Maximum zone-centre phonon frequency without LO shift, volume per atom and minimum optical phonon frequency of crystals of space group R3m

Calculated maximum zone-centre phonon frequency without LO shift, volume per atom and minimum optical phonon frequency of 17 crystals of space group R3m are given below. Method: PET-OMat-S+D3(BJ). Program: UPET. Mean atomic mass: from the formula, not from the calculations.

| crystal | max. phonon at Γ, no LO shift (cm⁻¹) | mean atomic mass (u) | volume per atom (Å³) | min. optical phonon at Γ (cm⁻¹) |
|---|---|---|---|---|
| Hg2BrN | 434.47 | 123.8 | 24.1 | 16 |
| Ga4TeSe2S | 306.00 | 74.6 | 24.9 | 21 |
| In5SbP4 | 322.26 | 82.0 | 27.3 | 26 |
| InTe | 200.96 | 121.2 | 35.2 | 36 |
| Cd2PI | 304.91 | 95.7 | 31.2 | 38 |
| InBiS3 | 283.72 | 84.0 | 23.7 | 46 |
| Sb2Te2S | 204.19 | 106.2 | 29.0 | 47 |
| Mg2PBr | 413.56 | 39.9 | 26.4 | 47 |
| BiPTe2Se | 292.07 | 114.8 | 27.2 | 48 |
| TaBiC2 | 740.18 | 103.5 | 18.3 | 51 |
| Zn2BeS3 | 594.35 | 39.3 | 17.6 | 63 |
| InBSbP | 678.93 | 69.6 | 21.6 | 69 |
| YScIn2N4 | 597.65 | 52.4 | 12.7 | 88 |
| In2O3 | 585.54 | 55.5 | 13.7 | 90 |
| ZnGeN2 | 752.46 | 41.5 | 11.7 | 120 |
| GaBP2 | 723.98 | 35.6 | 15.6 | 121 |
| MoTeSe | 321.50 | 100.8 | 21.7 | 139 |

The table shows a tendency toward a lower maximum zone-centre phonon frequency without LO shift in crystals with a larger volume per atom. Against the tendency: volume per atom 27.3 Å³ for In5SbP4 and 23.7 Å³ for InBiS3, maximum zone-centre phonon frequency without LO shift 322.26 cm⁻¹ and 283.72 cm⁻¹. The maximum zone-centre phonon frequency without LO shift of In5SbP4 is thus higher despite its larger volume per atom.